## The elastic constant C12 and mean nearest-neighbour distance of crystals of space group P4mm

The table below holds the elastic constant C12 and mean nearest-neighbour distance of 15 crystals of space group P4mm, obtained from MACE-MPA-0 calculations performed in MACE 0.3.16. Mean atomic masses follow from the composition and are not outputs of the calculations.

```
crystal       C12 (GPa)  mean atomic mass (u)  mean nearest-neighbour distance (Å)
TiCuPtMo9         244.5                 97.50                                 2.73
AlCoNiCu          176.0                 52.04                                 2.47
Al3CuPtIr         169.1                 88.63                                 2.60
AlNiCuRu          131.3                 62.57                                 2.50
HfTaNbRu3         128.0                125.93                                 2.74
TiTaNb2           113.2                103.66                                 2.85
Al3Ni2Ag3         112.0                 65.24                                 2.61
AlCu2Ag           107.0                 65.49                                 2.58
AlNi2Sb            97.5                 66.53                                 2.46
YTaCu2Si4          92.4                 63.66                                 2.53
Ga2Fe3Co3Ag2       86.3                 69.95                                 2.57
LiZnFe2As2         58.0                 55.64                                 2.44
SmYAu2Bi4          35.3                183.64                                 3.16
Ta4AsBr            33.6                146.44                                 2.81
CaIn2Si2           19.3                 65.18                                 2.80
```

TiCuPtMo9 has the highest elastic constant C12 in the table at 244.5 GPa, while CaIn2Si2 has the lowest at 19.3 GPa. The data give no clear link between the elastic constant C12 and the mean nearest-neighbour distance. For the 6 crystals that contain copper, the elastic constant C12 averages 153.4 GPa, compared with 75.9 GPa for the rest.